### Crystals of space group Pm-3m: volume per atom and band gap

The table below gathers 8 crystals of space group Pm-3m and gives their volume per atom and band gap, all calculated with AM05 in SIESTA 5.4.2.

```
crystal  volume per atom (Å³)  band gap (eV)
Li8SeS3                 16.28           3.10
K4HI3                   42.41           3.05
K8SeS3                  35.03           2.44
Na8SeS3                 24.32           2.43
Zr4C3N                  12.51           0.00
Mn3GaN                  10.39           0.00
HfTa3C4                 11.17           0.00
InNi3N                  11.18           0.00
```

- In most cases, the crystals with the larger volume per atom are also the ones with the larger band gap.
- The comparison between K8SeS3 and Li8SeS3 breaks the pattern. The volume per atom is 35.03 Å³ for K8SeS3 and 16.28 Å³ for Li8SeS3, but the band gap of K8SeS3, 2.44 eV, is smaller than the 3.10 eV found for Li8SeS3.
- Among the 3 entries that contain nitrogen, the mean band gap is 0.00 eV, while for the others it is 2.20 eV.
- When only one element changes, down a group of the periodic table, the band gap goes up at some steps and down at others: Li8SeS3 3.10 eV, Na8SeS3 2.43 eV, K8SeS3 2.44 eV.